## Ionisation energy, minimum direct gap and electron affinity for a set of sheets that contain selenium

Given below are ionisation energy, minimum direct gap and electron affinity of 7 sheets that contain selenium, as calculated with r2SCAN+D3(BJ)-ATM using the unnamed plane-wave code. The crystal structures had been relaxed with a different method, PBE+D3(BJ), before these calculations.

```
crystal             form  ionisation energy (eV)  minimum direct gap (eV)  electron affinity (eV)
Sn3Se2S4    single layer                    6.76                    1.859                   5.191
GaInSe2         2 layers                    5.83                    1.644                   4.221
Hf4PtSe2S8  single layer                    6.13                    1.205                   5.040
Sb2Se3      single layer                    5.34                    1.092                   4.285
Hf3Se5S         2 layers                    5.87                    0.987                   5.066
ZrHf2Se6        3 layers                    5.78                    0.748                   5.162
BiSbTe2Se       2 layers                    5.03                    0.667                   4.374
```

At 6.76 eV, the ionisation energy of Sn3Se2S4 is the highest in the table. The lowest is that of BiSbTe2Se, at 5.03 eV. A tendency is seen: as the minimum direct gap rises, the ionisation energy mostly rises with it. Compare GaInSe2 (minimum direct gap 1.644 eV, ionisation energy 5.83 eV) with Hf4PtSe2S8 (minimum direct gap 1.205 eV, ionisation energy 6.13 eV). GaInSe2 has the larger minimum direct gap, yet the lower ionisation energy. A mean ionisation energy of 6.25 eV is found for the 3 crystals that contain sulfur, against 5.50 eV for the rest.